## Ionisation energy, surface energy and minimum direct gap of films with (001) faces

For 9 films with (001) faces, the ionisation energy, surface energy and minimum direct gap were obtained from HSE06 calculations carried out in VASP 6.6.1, and the results are compiled below.

```json
[
  {"crystal": "AgPbAsS3(001)", "crystal structure": "P2_1/c", "film": "3.6 Å", "ionisation energy (eV)": 5.7, "surface energy (J/m²)": 0.2, "minimum direct gap (eV)": 2.556},
  {"crystal": "Sr5TeSe4(001)", "crystal structure": "I4/m", "film": "12.6 Å", "ionisation energy (eV)": 5.1, "surface energy (J/m²)": 0.3, "minimum direct gap (eV)": 3.026},
  {"crystal": "Sr2NF(001)", "crystal structure": "Fd-3m", "film": "13.2 Å", "ionisation energy (eV)": 2.9, "surface energy (J/m²)": 0.5, "minimum direct gap (eV)": 1.678},
  {"crystal": "Li9BiSb2(001)", "crystal structure": "Immm", "film": "13.9 Å", "ionisation energy (eV)": 4.0, "surface energy (J/m²)": 0.5, "minimum direct gap (eV)": 1.354},
  {"crystal": "Li2O(001)", "crystal structure": "Pnma", "film": "14.6 Å", "ionisation energy (eV)": 4.8, "surface energy (J/m²)": 0.6, "minimum direct gap (eV)": 3.908},
  {"crystal": "AlSiP3(001)", "crystal structure": "Pnma", "film": "9.1 Å", "ionisation energy (eV)": 5.6, "surface energy (J/m²)": 0.7, "minimum direct gap (eV)": 1.165},
  {"crystal": "RhSbS(001)", "crystal structure": "P2_13", "film": "9.0 Å", "ionisation energy (eV)": 5.2, "surface energy (J/m²)": 1.1, "minimum direct gap (eV)": 0.842},
  {"crystal": "Ca2PN3(001)", "crystal structure": "Cmce", "film": "11.2 Å", "ionisation energy (eV)": 4.7, "surface energy (J/m²)": 1.2, "minimum direct gap (eV)": 3.460},
  {"crystal": "SiN2(001)", "crystal structure": "Pa-3", "film": "11.1 Å", "ionisation energy (eV)": 6.7, "surface energy (J/m²)": 2.5, "minimum direct gap (eV)": 4.825}
]
```

The highest surface energy is found for SiN2(001) (2.5 J/m²), the lowest for AgPbAsS3(001) (0.2 J/m²). For the crystals considered here, surface energy and ionisation energy vary largely independently of each other. A mean surface energy of 1.4 J/m² is found for the 3 crystals that contain nitrogen, and of 0.6 J/m² for the others.